Density and mean nearest-neighbour distance for a set of crystals that contain zinc

Using UPET 0.3.1 with PET-OMat-S, we calculated the density and mean nearest-neighbour distance of 7 crystals that contain zinc. Here are the numbers.

```
crystal     structure  density (g/cm³)  mean nearest-neighbour distance (Å)
Mg3ZnSn2O8       R-3m              5.1                                 2.03
La2NbZnO6      P4/mmm              6.7                                 2.15
Zn2SnO3          Immm              6.6                                 2.15
MnZn3Te3Se       Amm2              5.2                                 2.59
ZnRu2Ge        P4/mmm             10.2                                 2.60
La2ZnCu2Sn         Pc              7.0                                 2.68
Zn2AuPd       Heusler             11.8                                 2.71
```

The density and the mean nearest-neighbour distance mostly move together here. A crystal with a higher density usually also has a larger mean nearest-neighbour distance. One exception is La2NbZnO6 compared with MnZn3Te3Se: La2NbZnO6 has the higher density of the two (6.7 g/cm³ against 5.2 g/cm³), yet its mean nearest-neighbour distance is smaller (2.15 Å against 2.59 Å).

With densities of 5.1 g/cm³ and 5.2 g/cm³, Mg3ZnSn2O8 and MnZn3Te3Se are almost level, but the mean nearest-neighbour distance separates them clearly: 2.03 Å against 2.59 Å. The mean density is 6.1 g/cm³ for the group of 3 crystals that contain oxygen, against 8.6 g/cm³ outside that group. For the density, the range runs from 5.1 g/cm³ for Mg3ZnSn2O8 up to 11.8 g/cm³ for Zn2AuPd.